The Fermi velocity and mean nearest-neighbour distance of 18 crystals that contain selenium are collected here. Each value is the result of a calculation with PBE+D3(BJ) in VASP 6.6.1.

| crystal | structure | mean Fermi velocity (×10⁵ m/s) | mean nearest-neighbour distance (Å) |
|---|---|---|---|
| CoSe | P4/nmm | 2.29 | 2.30 |
| VSe2 | R-3m | 3.35 | 2.47 |
| TiTeSe | P3m1 | 3.86 | 2.61 |
| AuBiSe2 | P3m1 | 4.12 | 2.71 |
| ScSe | zinc blende | 4.14 | 2.59 |
| TiSe2 | CdI2 type | 4.20 | 2.54 |
| CdSe | rock salt | 4.27 | 2.83 |
| NbSeS | P3m1 | 4.75 | 2.51 |
| HgSe | NiAs type | 5.05 | 2.88 |
| AuSe | C2/m | 5.09 | 2.48 |
| AuSe | NiAs type | 5.35 | 2.76 |
| TaSeS | P3m1 | 5.35 | 2.52 |
| ScSe | rock salt | 6.60 | 2.70 |
| ZnSe2 | CdI2 type | 6.74 | 2.58 |
| InSe | NiAs type | 7.83 | 2.93 |
| CuSe | rock salt | 8.39 | 2.53 |
| AlAuSeO | R3m | 8.61 | 2.30 |
| AuSe | rock salt | 10.86 | 2.71 |

At one end of the Fermi velocity column stands AuSe (rock salt) with 10.86 ×10⁵ m/s. At the other end stands CoSe with 2.29 ×10⁵ m/s. Knowing the Fermi velocity of a crystal here says little about its mean nearest-neighbour distance.